**Computed ionisation energy and electron affinity of films that contain nitrogen**

Below you will find ionisation energy and electron affinity of 9 films that contain nitrogen. The numbers come from PBE calculations run in CP2K 2026.2. We did not relax the structures in this step. That had already been done with PBEsol.

```
crystal,crystal structure,film,ionisation energy (eV),electron affinity (eV)
Y2Sc3N5(010),Immm,9.3 Å,3.29,3.146
Sc3AlN4(11-20),R-3m,7.8 Å,3.33,3.115
Sc3InN4(11-20),R-3m,8.0 Å,3.70,3.184
Ca2VN3(001),C2/c,5.7 Å,4.31,2.741
NaSi2N3(110),Cmc2_1,14.3 Å,4.42,1.187
ScGaInN3(11-20),P3m1,9.5 Å,4.47,4.392
Sc2AlIn2N5(100),–,"9 Å, Al at the surface",4.55,4.317
GaAlN2(11-20),P3m1,6.3 Å,5.82,3.546
Ge2SiN4(010),P2_1/m,7.6 Å,5.91,4.885
```

The highest ionisation energy in the table belongs to Ge2SiN4(010), at 5.91 eV, and the lowest to Y2Sc3N5(010), at 3.29 eV. Sorting by electron affinity mostly sorts by ionisation energy as well: crystals with a larger electron affinity generally show a higher ionisation energy.

The trend breaks for Y2Sc3N5(010) and NaSi2N3(110). With 3.146 eV against 1.187 eV, the electron affinity of Y2Sc3N5(010) is larger, while its ionisation energy of 3.29 eV is lower than the 4.42 eV of NaSi2N3(110). ScGaInN3(11-20) and GaAlN2(11-20) do not follow the trend either. The electron affinity of ScGaInN3(11-20) is larger (4.392 eV versus 3.546 eV), while its ionisation energy is lower (4.47 eV versus 5.82 eV for GaAlN2(11-20)). Crystals that contain scandium (5 of them) average 3.87 eV in ionisation energy, compared with 5.12 eV for the remainder.